How crystals of space group I4/mmm compare: formation energy, longitudinal speed of sound and bulk modulus

This table covers 13 crystals of space group I4/mmm. Its columns show the formation energy, longitudinal speed of sound and bulk modulus. Each value is the result of a calculation with r2SCAN, done in the unnamed code.

```json
[
  {"crystal": "Cu5Ag3", "formation energy (eV/atom)": 0.13, "longitudinal speed of sound (km/s)": 4.46, "bulk modulus (GPa)": 134.1},
  {"crystal": "Al2NiPt5", "formation energy (eV/atom)": -0.70, "longitudinal speed of sound (km/s)": 4.90, "bulk modulus (GPa)": 237.0},
  {"crystal": "Ru8W", "formation energy (eV/atom)": 0.10, "longitudinal speed of sound (km/s)": 6.53, "bulk modulus (GPa)": 331.2},
  {"crystal": "Ba8Sb4H2O", "formation energy (eV/atom)": -1.42, "longitudinal speed of sound (km/s)": 3.52, "bulk modulus (GPa)": 34.9},
  {"crystal": "Ti2VCN2", "formation energy (eV/atom)": -1.49, "longitudinal speed of sound (km/s)": 10.15, "bulk modulus (GPa)": 296.5},
  {"crystal": "Zn2AlCu5", "formation energy (eV/atom)": -0.15, "longitudinal speed of sound (km/s)": 5.06, "bulk modulus (GPa)": 142.1},
  {"crystal": "NbSi2", "formation energy (eV/atom)": -0.42, "longitudinal speed of sound (km/s)": 8.07, "bulk modulus (GPa)": 178.5},
  {"crystal": "WSi2", "formation energy (eV/atom)": -0.31, "longitudinal speed of sound (km/s)": 7.19, "bulk modulus (GPa)": 233.6},
  {"crystal": "TaW2", "formation energy (eV/atom)": -0.12, "longitudinal speed of sound (km/s)": 4.91, "bulk modulus (GPa)": 277.4},
  {"crystal": "LiAgO", "formation energy (eV/atom)": -1.12, "longitudinal speed of sound (km/s)": 4.42, "bulk modulus (GPa)": 73.3},
  {"crystal": "Al4Pt", "formation energy (eV/atom)": -0.40, "longitudinal speed of sound (km/s)": 5.45, "bulk modulus (GPa)": 118.8},
  {"crystal": "ZrCo2Si2", "formation energy (eV/atom)": -0.76, "longitudinal speed of sound (km/s)": 7.44, "bulk modulus (GPa)": 199.6},
  {"crystal": "Ba8As4H2O", "formation energy (eV/atom)": -1.40, "longitudinal speed of sound (km/s)": 3.61, "bulk modulus (GPa)": 38.7}
]
```

Crystals with a higher longitudinal speed of sound mostly have a higher bulk modulus as well. The rule is not strict, though. The tendency does not hold for NbSi2 and TaW2. With 8.07 km/s against 4.91 km/s, NbSi2 has the higher longitudinal speed of sound, but with 178.5 GPa against 277.4 GPa, its bulk modulus is lower.